Exercise: extinction coefficient at 589 nm, band gap, refractive index at 589 nm and median optical transition energy for a set of crystals that contain germanium

The values in the table were not taken from experiment but calculated with MVS in VASP: they gave the extinction coefficient at 589 nm, band gap, refractive index at 589 nm and median optical transition energy of 6 crystals that contain germanium. The structures used here had first been relaxed with a different method, r2SCAN+rVV10.

```json
[
  {"crystal": "Ge2O3", "structure": "R-3", "extinction coefficient at 589 nm": 0.000, "band gap (eV)": 3.3, "refractive index at 589 nm": 2.053, "median optical transition energy (eV)": 8.64},
  {"crystal": "GePb5O8", "structure": "P-1", "extinction coefficient at 589 nm": 0.000, "band gap (eV)": 2.8, "refractive index at 589 nm": 2.539, "median optical transition energy (eV)": 5.90},
  {"crystal": "GeSnO3", "structure": "R-3", "extinction coefficient at 589 nm": 0.000, "band gap (eV)": 3.1, "refractive index at 589 nm": 2.106, "median optical transition energy (eV)": 7.87},
  {"crystal": "PdGeO3", "structure": "C2/m", "extinction coefficient at 589 nm": 0.205, "band gap (eV)": 0.8, "refractive index at 589 nm": 2.291, "median optical transition energy (eV)": 6.17},
  {"crystal": "PdGeS3", "structure": "C2/m", "extinction coefficient at 589 nm": 0.508, "band gap (eV)": 1.3, "refractive index at 589 nm": 3.369, "median optical transition energy (eV)": 4.89},
  {"crystal": "PdGeTe3", "structure": "C2/m", "extinction coefficient at 589 nm": 2.165, "band gap (eV)": 0.7, "refractive index at 589 nm": 3.863, "median optical transition energy (eV)": 2.88}
]
```

In this set, the median optical transition energy ranged from 2.88 eV for PdGeTe3 to 8.64 eV for Ge2O3. Ranked by median optical transition energy, the crystals stood in exactly the reverse order of their ranking by refractive index at 589 nm.